**Computed volume per atom and Poisson's ratio for crystals that contain mercury**

The table lists the volume per atom and Poisson's ratio of 13 crystals that contain mercury, calculated with PET-OMat-S in UPET 0.3.1.

```
crystal              volume per atom (Å³)  Poisson's ratio
HgTe (wurtzite)                    37.023            0.317
Hg2TeSe (P-4m2)                    33.857            0.328
MgZn2HgTe4 (Cm)                    32.527            0.307
MgHg4Te2Se3 (R3m)                  32.473            0.340
Ac4MgHgGe2 (R-3m)                  31.641            0.358
CdHg5Te2Se2S2 (C2)                 31.287            0.347
Hg4TeSeS2 (P1)                     30.279            0.353
Zn5HgTe5S (Cm)                     29.009            0.297
GaAgHg2Se4 (I-42m)                 28.247            0.344
ZnHgSe2 (P-4m2)                    27.041            0.322
Hg2PdPt3Te6 (P-3m1)                25.509            0.334
Zn3HgSeS3 (P3m1)                   22.654            0.315
Mn2Al4NiHg (Pmmm)                  14.332            0.323
```

Among these crystals, the Poisson's ratio is highest for Ac4MgHgGe2 (0.358) and lowest for Zn5HgTe5S (0.297). In this set, the Poisson's ratio does not follow the volume per atom in any clear way. For the 4 crystals that contain zinc, the mean Poisson's ratio is 0.310, against 0.338 for the rest.